Calculated outward shift of the neighbours and maximum shift of a host atom of point defects in crystals that contain gallium

The table below lists the outward shift of the neighbours and maximum shift of a host atom of 8 point defects in crystals that contain gallium. All values were calculated with LDA in CP2K 2026.2.

\begin{tabular}{lrrrr}
\hline
crystal & crystal structure & defect & mean outward shift of neighbours (Å) & max. shift of a host atom (Å) \\
\hline
Al3Ga4Sb7 & Cm & Sb vacancy (site 4 of 7), cell of 41 atoms & -0.413 & 0.71 \\
Ga5InSb4As2 & P3m1 & Sb vacancy (site 4 of 4), cell of 35 atoms & -0.393 & 0.57 \\
GaIn5P6 & P-4m2 & In vacancy (site 3 of 3), cell of 23 atoms & -0.245 & 0.25 \\
Ga5InAs4P2 & Pm & Ga vacancy (site 3 of 5), cell of 23 atoms & -0.223 & 0.30 \\
Ga4TeSeS2 & R3m & Se vacancy, cell of 31 atoms & -0.155 & 0.16 \\
Al2Ga2Sb3As & Pm & Ga-on-Sb antisite (site 1 of 3), cell of 32 atoms & -0.140 & 0.22 \\
Ga3InSe3S & P3m1 & S vacancy, cell of 31 atoms & -0.067 & 0.07 \\
Al2Ga3InP3N3 & P31m & Ga-on-Al antisite, cell of 36 atoms & 0.051 & 0.05 \\
\hline
\end{tabular}

Of all entries, the Sb vacancy in Al3Ga4Sb7 has the largest maximum shift of a host atom (0.71 Å) and the Ga-on-Al antisite in Al2Ga3InP3N3 has the smallest maximum shift of a host atom (0.05 Å). Looking down the table, you will see that a smaller maximum shift of a host atom mostly comes with a larger outward shift of the neighbours, although not in every case.

The Ga vacancy in Ga5InAs4P2 runs against this trend. Its outward shift of the neighbours is larger than that of the In vacancy in GaIn5P6 (-0.223 Å against -0.245 Å), yet its maximum shift of a host atom is larger (0.30 Å against 0.25 Å). The 3 crystals that contain antimony have a mean maximum shift of a host atom of 0.50 Å. The others average 0.17 Å.